Computed density and lattice parameter a of crystals with the zinc-blende structure

Calculations with RPBE+D3(BJ), performed in the unnamed plane-wave code, yield the density and lattice parameter a of the 8 crystals with the zinc-blende structure listed below. The mean atomic mass is determined by the formula alone and requires no calculation.

```
crystal,density (g/cm³),mean atomic mass (u),a (Å)
HgSe,8.6,139.78,5.99
CdTe,6.4,120.00,6.28
CdSe,6.1,95.69,5.95
InP,5.2,72.90,5.71
ZnSe,5.8,72.18,5.50
GaN,6.4,41.87,4.42
AlN,3.5,20.49,4.28
SiC,3.5,20.05,4.25
```

The density increases throughout the series ZnSe 5.8 g/cm³, CdSe 6.1 g/cm³, HgSe 8.6 g/cm³, whose members differ only by one element descending its group. A higher mean atomic mass goes, as a rule, with a higher density. A counterexample is provided by InP and GaN. The mean atomic mass is 72.90 u for InP and 41.87 u for GaN, so that of InP is higher. The density is 5.2 g/cm³ for InP and 6.4 g/cm³ for GaN, so that of InP is lower. That InP is less dense than GaN, even with heavier atoms, is explained by the volumes per atom: 23.3 Å³ for InP and 10.8 Å³ for GaN.